Computed formation energy and shear modulus for crystals of two elements

I computed the formation energy and shear modulus for 12 crystals of two elements with r2SCAN, using VASP 6.6.1, and collect the results in the following table.

```
crystal             formation energy (eV/atom)  shear modulus (GPa)
Sr3As2 (R-3c)                            -1.31                   15
Al2Ru (I4/mmm)                           -0.76                  137
RbF (rock salt)                          -2.89                   14
SiC3 (P-4m2)                              0.38                  278
Mn3Fe (Cu3Au type)                        0.57                  151
AuSn (R-3m)                              -0.11                   16
Ru3Sb (Cu3Au type)                        0.31                   70
PdAs2 (Pa-3)                             -0.36                   65
TaS4 (P4/mcc)                            -0.63                   58
TaPd (R-3m)                              -0.11                   65
AuPb (NiAs type)                         -0.12                   16
Y2O3 (P-3m1)                             -3.88                   52
```

In most cases, the crystal with the higher formation energy also has the higher shear modulus. The tendency does not hold for AuSn and Al2Ru: although the formation energy of AuSn (-0.11 eV/atom) is higher than that of Al2Ru (-0.76 eV/atom), the shear modulus of AuSn (16 GPa) is lower than that of Al2Ru (137 GPa).